The volume per atom, Poisson's ratio and longitudinal speed of sound of crystals that contain oxygen

Listed below are the volume per atom, Poisson's ratio and longitudinal speed of sound of 15 crystals that contain oxygen, each of them calculated at the MACE-MPA-0 level with MACE.

\begin{tabular}{lrrrr}
\hline
crystal & structure & volume per atom (Å³) & Poisson's ratio & longitudinal speed of sound (km/s) \\
\hline
Mg4CdO5 & R-3m & 10.4 & 0.249 & 7.54 \\
BaSrSb4O12 & P2/m & 15.7 & 0.278 & 5.22 \\
Lu2Si3O9 & P6\_3/mcm & 13.0 & 0.337 & 6.22 \\
MgZn2CdO4 & P3m1 & 13.4 & 0.366 & 5.47 \\
MgGeSn2O6 & R3 & 12.7 & 0.351 & 5.67 \\
ZnCdSn2O4 & Pm & 16.4 & 0.368 & 3.47 \\
Zr3GeO8 & Cmmm & 12.4 & 0.299 & 7.44 \\
NbAlO4 & P2\_1/c & 9.7 & 0.327 & 8.50 \\
In3BiO6 & R3 & 14.1 & 0.330 & 5.10 \\
CaNbVO6 & P-1 & 13.6 & 0.270 & 6.17 \\
YAs3O8 & Cm & 11.5 & 0.119 & 5.62 \\
MgBi2O6 & P-42\_1m & 13.8 & 0.317 & 4.84 \\
ScAlGa2In4O12 & P1 & 12.6 & 0.333 & 4.36 \\
IrRu3O8 & Cmmm & 11.0 & 0.352 & 6.65 \\
ZrHf3Te2S2O4 & P1 & 16.8 & 0.364 & 4.36 \\
\hline
\end{tabular}

Of all the crystals listed, ZrHf3Te2S2O4 shows the largest volume per atom (16.8 Å³), while the smallest volume per atom belongs to NbAlO4 (9.7 Å³). Broadly speaking, the longitudinal speed of sound falls as the volume per atom rises in this set, so that crystals with a larger volume per atom mostly show a lower longitudinal speed of sound. CaNbVO6 runs against this tendency: its volume per atom of 13.6 Å³ is larger than that of ScAlGa2In4O12 (12.6 Å³), yet its longitudinal speed of sound, 6.17 km/s, is higher than the 4.36 km/s found for ScAlGa2In4O12. Likewise, Lu2Si3O9 has a larger volume per atom than YAs3O8, with 13.0 Å³ as opposed to 11.5 Å³, but its longitudinal speed of sound is higher: 6.22 km/s for Lu2Si3O9 and 5.62 km/s for YAs3O8. Zr3GeO8 and ScAlGa2In4O12 have nearly the same volume per atom, 12.4 Å³ and 12.6 Å³, yet their values of longitudinal speed of sound differ clearly, at 7.44 km/s and 4.36 km/s.